Films with (11-20) faces, calculated band gap, ionisation energy and electron affinity

Below are 15 films with (11-20) faces with their band gap, ionisation energy and electron affinity. All values were calculated with HSE06 using VASP. Structures had been relaxed with PBEsol before these calculations.

```
crystal              crystal structure                     film  band gap (eV)  ionisation energy (eV)  electron affinity (eV)
KNaZn2P2(11-20)                      –   8 Å, Na at the surface            2.2                     5.1                     2.9
Si3Ge(11-20)                      P3m1          7.7 Å, H-capped            2.4                     5.2                     2.9
Tl2BrCl(11-20)                    R-3m                    4.5 Å            4.5                     6.4                     1.9
KHgSb(11-20)                  P6_3/mmc                    9.6 Å            1.4                     4.3                     2.9
Zn7Al7P5S7N2(11-20)                  –   13 Å, N at the surface            2.8                     5.9                     3.2
MgGeN2(11-20)                     P3m1                   11.2 Å            1.9                     5.5                     3.7
ScInSO(11-20)                        –    7 Å, O at the surface            1.9                     4.8                     2.9
YAlN2(11-20)                      R-3m                    4.8 Å            1.2                     3.7                     2.4
Mg5Si5Sb2As8(11-20)                  –  10 Å, Sb at the surface            0.8                     5.0                     4.2
LiCuBrCl(11-20)                   P3m1                    3.9 Å            4.1                     6.3                     2.2
BN(11-20)                     wurtzite                    6.4 Å            5.0                     7.3                     2.3
Al3Sb2As(11-20)                   P3m1                    8.5 Å            1.4                     5.4                     4.0
Al2TeC(11-20)                      R3m                    9.1 Å            1.1                     4.8                     3.7
LiAgCl2(11-20)                     R3m                    6.0 Å            4.4                     7.4                     3.1
NaSnN(11-20)                    P6_3mc                    5.0 Å            1.0                     4.1                     3.1
```

Where the band gap is larger, the ionisation energy is mostly higher too. KHgSb(11-20) and Mg5Si5Sb2As8(11-20) do not fit. The band gap is larger for KHgSb(11-20) (1.4 eV against 0.8 eV), while the ionisation energy of KHgSb(11-20) is lower (4.3 eV against 5.0 eV).

The mean band gap is 4.3 eV among the 3 crystals that contain chlorine and 1.9 eV among the rest. Band gap ranges from 0.8 eV for Mg5Si5Sb2As8(11-20) to 5.0 eV for BN(11-20).